**Crystals with the Heusler structure compared by density and Poisson's ratio**

Using PBE as implemented in GPAW 26.7.0, we obtain the density and Poisson's ratio of 6 crystals with the Heusler structure, shown in the table.

```json
[
  {"crystal": "Hf2NiRu", "density (g/cm³)": 12.802, "Poisson's ratio": 0.366},
  {"crystal": "LiGa2Pt", "density (g/cm³)": 9.582, "Poisson's ratio": 0.357},
  {"crystal": "LiGa2Pd", "density (g/cm³)": 7.080, "Poisson's ratio": 0.349},
  {"crystal": "ZrAlCu2", "density (g/cm³)": 6.666, "Poisson's ratio": 0.337},
  {"crystal": "LiGa2Ni", "density (g/cm³)": 6.516, "Poisson's ratio": 0.282},
  {"crystal": "CsRbAu2", "density (g/cm³)": 6.407, "Poisson's ratio": 0.267}
]
```

The highest Poisson's ratio belongs to Hf2NiRu, with 0.366. At the other end, the Poisson's ratio of CsRbAu2 is lowest, with 0.267. Ranked by Poisson's ratio, the crystals fall in precisely the order they take when ranked by density. Along LiGa2Ni 0.282, LiGa2Pd 0.349, LiGa2Pt 0.357, one element descends its group and the Poisson's ratio rises with each step.